## Calculated band gaps of crystals that contain nitrogen

We ran HSEsol calculations in VASP for 15 crystals that contain nitrogen and report their band gaps in the following table. We did not relax the structures with the same method: that step was done with PBE. The mean atomic mass is listed for reference and follows from the formula, not from any calculation.

```
crystal    structure  band gap (eV)  mean atomic mass (u)
AlIn3N4        P-43m           1.38                 53.43
CdSiN2          P3m1           0.42                 42.13
ScInN2          R-3m           3.01                 46.95
ScAlGa2N4         Pm           3.76                 33.43
AlGaBN3         P3m1           4.04                 24.92
KLiHfN2        P-4m2           2.66                 50.51
YGa2N3         P-3m1           2.20                 45.06
ScInN2           R3m           2.09                 46.95
YAl2GaN4        P3m1           3.15                 33.58
HgSnPN          P3m1           0.00                 91.07
ScBN2           P3m1           3.22                 20.95
Mg4HfN4        P-43m           3.40                 36.86
HfSi4PbN8         P1           1.90                 43.58
SiGeN2O           Cm           4.81                 28.95
Sc2ZrS2N2      P-6m2           1.58                 39.04
```

The band gap ranges from 0.00 eV for HgSnPN to 4.81 eV for SiGeN2O. As a rule, the band gap tends to be smaller where the mean atomic mass is higher. Against the tendency, the band gap of KLiHfN2 is larger than that of CdSiN2 (2.66 eV against 0.42 eV), even though KLiHfN2 has the higher mean atomic mass (50.51 u against 42.13 u). Comparing ScInN2 (R-3m) with Sc2ZrS2N2 gives another case of this kind. The mean atomic mass is higher for ScInN2 (R-3m), 46.95 u against 39.04 u for Sc2ZrS2N2, but the band gap of ScInN2 (R-3m), at 3.01 eV, is larger than the 1.58 eV found for Sc2ZrS2N2.